In the table that follows, each of 7 crystals of two elements is listed with its density, mean nearest-neighbour distance, density of states near the Fermi level and formation energy, as calculated in VASP with MS2.

```
crystal              density (g/cm³)  mean nearest-neighbour distance (Å)  DOS within 0.2 eV of the Fermi level (states/eV per atom)  formation energy (eV/atom)
AgRu (CsCl type)              11.599                                 2.69                                                      1.436                        0.93
ZrZn2 (cubic Laves)            7.591                                 2.73                                                      1.260                       −0.33
FePd (CsCl type)               9.819                                 2.61                                                      0.965                        0.00
AlRu (P2_13)                   7.740                                 2.45                                                      0.731                       −0.46
CrN (WC type)                  6.932                                 2.01                                                      0.722                       −0.41
ZrN (NiAs type)                7.296                                 2.29                                                      0.268                       −1.84
OsSi (CsCl type)              14.374                                 2.54                                                      0.128                       −0.25
```

The formation energy ranges from −1.84 eV/atom for ZrN up to 0.93 eV/atom for AgRu. Broadly speaking, the crystals with a higher formation energy are also those with a higher density, though the link is a tendency rather than a rule. A case that runs against it is AgRu, whose formation energy of 0.93 eV/atom exceeds the −0.25 eV/atom of OsSi, while its density of 11.599 g/cm³ is lower than the value for OsSi, 14.374 g/cm³.